# Debye temperature, mean nearest-neighbour distance and longitudinal speed of sound for a set of crystals that contain silicon

We report the Debye temperature, mean nearest-neighbour distance and longitudinal speed of sound of 10 crystals that contain silicon, calculated at the PET-OMat-S level with UPET.

| crystal | structure | elastic Debye temperature (K) | mean nearest-neighbour distance (Å) | longitudinal speed of sound (km/s) |
|---|---|---|---|---|
| Si9C | Imm2 | 655.76 | 2.19 | 8.720 |
| MoSiGe | I4mm | 581.34 | 2.64 | 6.930 |
| Si2Ge | I4_1/amd | 484.23 | 2.39 | 6.714 |
| WSiGe | Cmcm | 479.19 | 2.65 | 5.849 |
| HfTiW2Si4 | Pm | 409.14 | 2.52 | 5.600 |
| NiPtSi2 | Pmn2_1 | 364.82 | 2.36 | 5.231 |
| CoIr2RuSi8 | P2/m | 349.16 | 2.38 | 5.672 |
| TiPtSi2 | Pmn2_1 | 340.43 | 2.57 | 5.188 |
| Ru4SiC3 | R3 | 321.55 | 2.03 | 4.852 |
| CdAg2SiTe4 | Aem2 | 152.99 | 2.67 | 3.036 |

The data show a tendency for Debye temperature to be higher where longitudinal speed of sound is higher. This does not hold for CoIr2RuSi8 and HfTiW2Si4: CoIr2RuSi8 has the higher longitudinal speed of sound (5.672 km/s against 5.600 km/s), but its Debye temperature is lower (349.16 K against 409.14 K). The highest Debye temperature in the table belongs to Si9C (655.76 K), the lowest to CdAg2SiTe4 (152.99 K). Among the 3 crystals that contain germanium, the mean Debye temperature is 514.92 K. For all others it is 370.55 K.